## Calculated values of static permittivity, mean nearest-neighbour distance and electronic permittivity: crystals of space group R-3

Listed here are 14 crystals of space group R-3 together with their static permittivity, mean nearest-neighbour distance and electronic permittivity, as calculated in Quantum ESPRESSO 7.5 at the PBE level.

| crystal | static relative permittivity | mean nearest-neighbour distance (Å) | electronic relative permittivity |
|---|---|---|---|
| NaAsF6 | 3.8 | 1.857 | 1.821 |
| BaSnF6 | 4.8 | 2.076 | 1.851 |
| CaSnF6 | 4.9 | 2.031 | 1.908 |
| AlGaF6 | 5.8 | 1.842 | 2.112 |
| CsBiF6 | 6.3 | 2.183 | 2.169 |
| CaPtF6 | 4.9 | 2.001 | 2.399 |
| InTlF6 | 7.4 | 2.112 | 2.608 |
| Cs8BaPbBr12 | 8.6 | 3.347 | 2.808 |
| MgSiO3 | 10.0 | 1.830 | 3.161 |
| Al2O3 | 10.0 | 1.868 | 3.173 |
| MgSnO3 | 11.2 | 2.064 | 3.970 |
| La2MgTiO6 | 75.5 | 2.067 | 5.220 |
| TiZnO3 | 28.3 | 1.914 | 5.767 |
| C | 7.3 | 1.496 | 7.250 |

In terms of mean nearest-neighbour distance, Cs8BaPbBr12 comes top with 3.347 Å and C bottom with 1.496 Å. The electronic permittivity shows no obvious dependence on the mean nearest-neighbour distance across the table. A similar mean nearest-neighbour distance does not guarantee a similar electronic permittivity: CaSnF6 and La2MgTiO6 have a mean nearest-neighbour distance of 2.031 Å and 2.067 Å, but an electronic permittivity of 1.908 and 5.220.